# Calculated elastic constant C33 and lattice parameter a for crystals of space group P4/mmm that contain boron

Recorded below are the elastic constant C33 and lattice parameter a of 6 crystals of space group P4/mmm that contain boron. Every value was calculated with SevenNet-l3i5 using SevenNet.

```
crystal,C33 (GPa),a (Å)
ZrVB2,423.5,3.2818
LaSiB12,370.4,4.1611
CaSiB12,350.9,4.1369
SrSiB12,339.3,4.1681
BaSiB12,314.3,4.2120
KSiB12,290.2,4.1744
```

On the whole, the elastic constant C33 is lower where the lattice parameter a is larger. An exception is LaSiB12: its lattice parameter a is larger than that of CaSiB12 (4.1611 Å against 4.1369 Å), yet its elastic constant C33 is higher (370.4 GPa against 350.9 GPa).